## Crystals of four elements and their calculated minimum direct gap and effective electron mass

For 12 crystals of four elements, the table gives the minimum direct gap and effective electron mass as obtained from mBJ calculations carried out with VASP. The geometries entering these calculations come from an earlier relaxation with PBEsol. The mean atomic mass is simply obtained from the formula, whereas the other values come from the calculations.

\begin{tabular}{lrrr}
\hline
crystal & minimum direct gap (eV) & mean atomic mass (u) & electron mass (mₑ) \\
\hline
Sc2AlInN4 (R-3m) & 3.027 & 36 & 0.660 \\
MgZnHgS3 (P3m1) & 2.010 & 64 & 0.283 \\
Y2SiGeO7 (Cm) & 6.809 & 36 & 0.669 \\
MgZnGa4O8 (F-43m) & 4.862 & 35 & 0.364 \\
Zn2HgTeSe2 (P3m1) & 1.121 & 103 & 0.128 \\
SrCaHf2O6 (P4/mmm) & 5.567 & 58 & 0.618 \\
HfSiGe2O8 (C2) & 7.225 & 40 & 0.853 \\
In4SbAs2P (Pmm2) & 0.404 & 95 & 0.049 \\
GaInCu2O4 (P-3m1) & 1.912 & 47 & 0.575 \\
Cd3TeSeS (P3m1) & 1.195 & 96 & 0.187 \\
Mg3ZnSi2O8 (R-3m) & 5.575 & 23 & 0.425 \\
AlGaIn2P4 (R3m) & 1.780 & 56 & 0.178 \\
\hline
\end{tabular}

If the crystals are compared in pairs, the one with the larger effective electron mass mostly has the larger minimum direct gap too. The trend does not hold for Sc2AlInN4 and Mg3ZnSi2O8. With 0.660 mₑ, Sc2AlInN4 has the larger effective electron mass (against 0.425 mₑ for Mg3ZnSi2O8), but its minimum direct gap is smaller: 3.027 eV against 5.575 eV. Another case of this kind is GaInCu2O4 compared with MgZnGa4O8. Although the effective electron mass of GaInCu2O4 (0.575 mₑ) is larger than that of MgZnGa4O8 (0.364 mₑ), the minimum direct gap of GaInCu2O4 (1.912 eV) is smaller than that of MgZnGa4O8 (4.862 eV). Among the entries, 3 crystals contain silicon. Their minimum direct gap averages 6.536 eV, while the others average 2.431 eV.